### Minimum direct gap, effective electron mass and effective hole mass across crystals of space group P3m1

Here we give the minimum direct gap, effective electron mass and effective hole mass for 12 crystals of space group P3m1. These are calculated values, obtained with r2SCAN in VASP. Before these calculations, all structures were relaxed with a different method, PBEsol.

```
crystal,minimum direct gap (eV),electron mass (mₑ),hole mass (mₑ)
In2TlP3,0.314,0.027,0.073
LiInTe2,0.356,0.108,0.453
AlGa2Sb2As,0.635,0.100,0.122
ZnHgS2,0.875,0.112,0.304
Zn6Te5Se,1.224,0.167,0.287
Zn2Cd4Se3S3,1.241,0.139,0.390
Sc2AsN,1.340,1.029,4.726
MgZn4O5,1.407,0.257,0.846
CdPbTeS,1.436,0.395,0.424
Al5InP6,2.155,0.407,0.413
Si3SnO8,3.807,0.785,2.165
HfSiGe2O8,3.983,0.537,1.880
```

In2TlP3 and HfSiGe2O8 mark the lower and upper limits of the minimum direct gap, with 0.314 eV and 3.983 eV respectively. Sorting the table by minimum direct gap shows the effective electron mass mostly increasing along with it. Al5InP6 goes against the trend when set beside Sc2AsN. Its minimum direct gap is larger, 2.155 eV against 1.340 eV, while its effective electron mass is smaller, 0.407 mₑ against 1.029 mₑ. Averaged over the 3 crystals that contain oxygen, the minimum direct gap is 3.066 eV. For the remaining crystals the mean is 1.064 eV.